Calculated maximum gap near the Fermi level and maximum atomic spin moment for point defects in crystals that contain titanium

For each of 15 point defects in crystals that contain titanium, the maximum gap near the Fermi level and maximum atomic spin moment were calculated with PBE in GPAW and entered in the table below.

\begin{tabular}{lrrrr}
\hline
crystal & crystal structure & defect & max. gap near the Fermi level (eV) & max. spin moment of an atom (μB) \\
\hline
SrTiO3 & Amm2 & Ti vacancy, cell of 29 atoms & 2.125 & 0.4 \\
Sr2TiSnO6 & I4/m & V-doped, cell of 40 atoms & 1.833 & 0.9 \\
TiCl3 & – & 25\% Sn, sheet & 1.117 & 0.7 \\
Rb2TiCl6 & Fm-3m & Sb-doped, cell of 36 atoms & 1.228 & 0.2 \\
HfTiO4 & Pmma & Hf vacancy, cell of 23 atoms & 2.522 & 0.3 \\
ZrTi3O8 & C222 & As-doped, cell of 36 atoms & 0.636 & 0.3 \\
TiO2 & Pnma & Ti vacancy, cell of 23 atoms & 2.001 & 0.5 \\
Ti3VO8 & Pm & Cl-doped, cell of 24 atoms & 2.298 & 1.4 \\
BaTiAl2O6 & R-3 & Ni-doped, cell of 40 atoms & 1.029 & 0.8 \\
TiSi2SnO8 & Immm & B-doped, cell of 36 atoms & 1.526 & 0.4 \\
TiSi2O6 & C2 & 16.7\% P & 0.935 & 0.3 \\
K2TiF6 & P-3m1 & Ti interstitial, cell of 28 atoms & 3.943 & 0.5 \\
TiSiO4 & C2 & 12.5\% F & 3.897 & 0.4 \\
BaTiO3 & P4mm & Ti vacancy, −2.4\% biaxial strain in the (001) plane, cell of 29 atoms & 2.273 & 0.3 \\
Ti3MnO8 & P6\_3mc & Ta-doped, cell of 24 atoms & 0.978 & 3.5 \\
\hline
\end{tabular}

Of the crystals in the table, the Ti interstitial in K2TiF6 has the largest maximum gap near the Fermi level, at 3.943 eV, and As-doped ZrTi3O8 the smallest, at 0.636 eV. Whether the maximum gap near the Fermi level is high or low tells little about the maximum atomic spin moment of these crystals.